## Films that contain gallium: ionisation energy and electron affinity

This table covers 6 films that contain gallium. Its columns give the ionisation energy and electron affinity, computed with PBE+D3(BJ) using CP2K. The geometries were fixed in advance. They had been relaxed with LDA.

| crystal | crystal structure | film | ionisation energy (eV) | electron affinity (eV) |
|---|---|---|---|---|
| Al3GaO6(0001) | – | 9 Å, Ga at the surface | 6.225 | 2.197 |
| La2AlGaO6(11-20) | R-3 | 5.4 Å | 5.860 | 2.450 |
| GaAlAs2(010) | Cm | 4.0 Å | 5.485 | 3.551 |
| GaInSb2(11-20) | R3m | 8.9 Å | 4.559 | 3.865 |
| GaB2AsN2(010) | Cm | 7.5 Å | 5.012 | 3.902 |
| Al3GaSbAs3(010) | Cm | 6.1 Å | 5.156 | 5.033 |

Put the electron affinity next to the ionisation energy. Where the electron affinity is larger, the ionisation energy is mostly lower. Al3GaSbAs3(010) and GaInSb2(11-20) break the pattern. The electron affinity of Al3GaSbAs3(010) is larger: 5.033 eV against 3.865 eV. But its ionisation energy is higher: 5.156 eV against 4.559 eV. In the table, Al3GaO6(0001) has the highest ionisation energy. That value is 6.225 eV. At the other end sits GaInSb2(11-20), with 4.559 eV.